The values of transverse speed of sound, lattice parameter a and elastic constant C12 below were calculated, not measured. They cover 8 crystals of space group R3 and were obtained with LDA in VASP.

```
crystal    transverse speed of sound (km/s)  a (Å)  C12 (GPa)
SnPbBi2O6                               1.3  5.969     149.37
ScAlBi2O6                               2.9  5.499     140.86
ScIn3O6                                 3.2  5.417     166.52
ScGaIn2O6                               3.4  5.301     171.70
Sc2AlInO6                               4.1  5.197     179.28
Li2TaSbO6                               4.0  5.083      53.96
AlGa2InO6                               3.9  5.027     180.01
ScAl2GaO6                               4.9  4.918     187.16
```

On the whole, the transverse speed of sound drops as the lattice parameter a rises. One exception involves Sc2AlInO6 and AlGa2InO6. Of the two, Sc2AlInO6 has the larger lattice parameter a, 5.197 Å to 5.027 Å. Its transverse speed of sound, at 4.1 km/s, is higher than the 3.9 km/s of AlGa2InO6. For the transverse speed of sound, SnPbBi2O6 marks the low end of the table and ScAl2GaO6 the high end. The 4 crystals that contain aluminium have a mean transverse speed of sound of 4.0 km/s. The others average 3.0 km/s.